This table contains calculated band gap, mean nearest-neighbour distance and density for 8 crystals of space group P2_1/c. Method: PBE+D3(BJ). Program: SIESTA 5.4.2. The mean atomic mass derives from the composition alone and was not part of the calculations. As a rule, PBE+D3(BJ) gives band gaps smaller than those measured.

```
crystal,mean atomic mass (u),band gap (eV),mean nearest-neighbour distance (Å),density (g/cm³)
Li2SO4,15.7,6.008,1.627,2.231
SiP2O7,20.2,4.819,1.564,3.484
Mg3P2O8,20.2,5.118,1.665,2.725
Li2CuF4,21.9,0.818,1.943,3.670
Na2CuF4,26.5,0.595,2.047,3.556
Mg3As2O8,27.0,3.462,1.798,3.299
SiS2,30.7,2.595,2.151,2.358
K2CuF4,31.1,1.156,2.127,3.164
```

Across the table, the density ranges from 2.231 g/cm³ for Li2SO4 to 3.670 g/cm³ for Li2CuF4. Crystals with a higher density tend to have a smaller band gap. The tendency does not hold in every case. Compare SiP2O7 and SiS2: the former has the higher density (3.484 g/cm³ against 2.358 g/cm³), but its band gap is larger (4.819 eV against 2.595 eV). The values Li2CuF4 3.670 g/cm³, Na2CuF4 3.556 g/cm³, K2CuF4 3.164 g/cm³ show a fall in density with each step down the group.